**Bulk modulus, elastic constant C11 and elastic constant C44 of crystals that contain iodine**

The following values of bulk modulus, elastic constant C11 and elastic constant C44 were obtained by calculation for 9 crystals that contain iodine. All calculations used PET-MAD-S 1.6 as implemented in UPET.

```
crystal      structure  bulk modulus (GPa)  C11 (GPa)  C44 (GPa)
NaSr2SiI          P4mm                  17      52.09          4
CsSnICl2        P4/mmm                  21      47.46          4
NaCuICl         P4/mmm                  35      85.68          9
Au4IN            I-4m2                  91     107.72         19
Ca3PI3           Pm-3m                  33      77.56         17
KTlI2            P-3m1                  13      16.87         11
CuI        zinc blende                  46      57.39         24
Cs2LiInI6       P4/mmm                  13      36.18          6
Cd2SbI          P4/mmm                  39      51.38         23
```

Of all entries, Au4IN has the highest elastic constant C11 (107.72 GPa) and KTlI2 the lowest (16.87 GPa). A higher elastic constant C11 mostly goes together with a higher bulk modulus in this table. One departure from this concerns NaCuICl and CuI. Although the elastic constant C11 of NaCuICl is higher, at 85.68 GPa against 57.39 GPa, its bulk modulus is lower, at 35 GPa against 46 GPa.